**Crystals that contain hafnium, with calculated density and elastic constant C44**

This table holds calculated density and elastic constant C44 for 9 crystals that contain hafnium. The method was PET-OMat-S, and the program UPET.

```
crystal        structure  density (g/cm³)  C44 (GPa)
HfMoN2               P-6           10.799     146.49
HfMo2N3            P-3m1           10.690     158.08
HfNbCN            I4_1md           10.570     122.73
HfTa2CrN4           P3m1           10.370      39.23
HfZn2Ga           P4/mmm            9.553      65.37
HfAlCu2             P4mm            9.159      72.11
HfTiC                R3m            8.889      39.50
HfAlCu      half-Heusler            8.329      54.55
MgHfAg2Se4         P-3m1            5.994       3.25
```

The data show that a higher density is usually found alongside a higher elastic constant C44. One departure from this concerns HfAlCu2 and HfTa2CrN4. Although the elastic constant C44 of HfAlCu2 is higher, at 72.11 GPa against 39.23 GPa, its density is lower, at 9.159 g/cm³ against 10.370 g/cm³.